Below are density and minimum direct gap for 10 crystals of space group P4/nmm. The values come from LDA calculations run in SIESTA.

| crystal | density (g/cm³) | minimum direct gap (eV) |
|---|---|---|
| SrBrF | 5.08 | 5.2 |
| PbClF | 7.50 | 3.2 |
| GeSnO2 | 6.12 | 1.9 |
| KNaSe | 2.66 | 2.2 |
| ZrSO | 5.82 | 0.5 |
| BaClF | 4.89 | 5.5 |
| SrClF | 4.26 | 5.9 |
| BaO | 6.73 | 3.3 |
| NaMgAs | 3.07 | 1.1 |
| NaCuTe | 5.65 | 0.8 |

Of all entries, SrClF shows the largest minimum direct gap (5.9 eV) and ZrSO the smallest (0.5 eV). No clear link between minimum direct gap and density appears here. Mean minimum direct gap: 5.0 eV for the 4 crystals that contain fluorine, 1.6 eV for the others.